Computed Fermi velocities in crystals that contain gallium

In this table you will find 15 crystals that contain gallium. I computed their Fermi velocities with LDA, running GPAW 26.7.0. These values rest on structures that had already been relaxed, using PBEsol rather than the present method. The column with the mean atomic mass needs no calculation, since the formula already fixes it.

```
crystal,mean Fermi velocity (×10⁵ m/s),mean atomic mass (u)
Ga3Au (I4/mmm),12.9,101.53
LiGa3 (Cu3Au type),12.7,54.03
Ga2Cu (P4/mmm),11.6,67.66
AlGaSbAs (C2/m),10.9,73.35
GaAlSb2 (Cm),10.0,85.06
GaBSbAs (Immm),9.4,69.30
Ga2AsP (R-3m),8.4,61.34
AlGaSbN (Pmm2),7.3,58.12
GaTlBi2 (P-4m2),6.3,173.02
GaSnPbH (P3m1),5.8,99.16
GaInAsN (Pmm2),5.2,68.37
GaInSbP (R3m),3.9,84.32
GaInSbP (P3m1),3.6,84.32
GaOs3 (Fm-3m),2.9,160.10
GaAgO2 (R3m),1.3,52.40
```

The Fermi velocity ranges from 1.3 ×10⁵ m/s for GaAgO2 up to 12.9 ×10⁵ m/s for Ga3Au. A plot of mean atomic mass against Fermi velocity for these crystals would show no clear trend.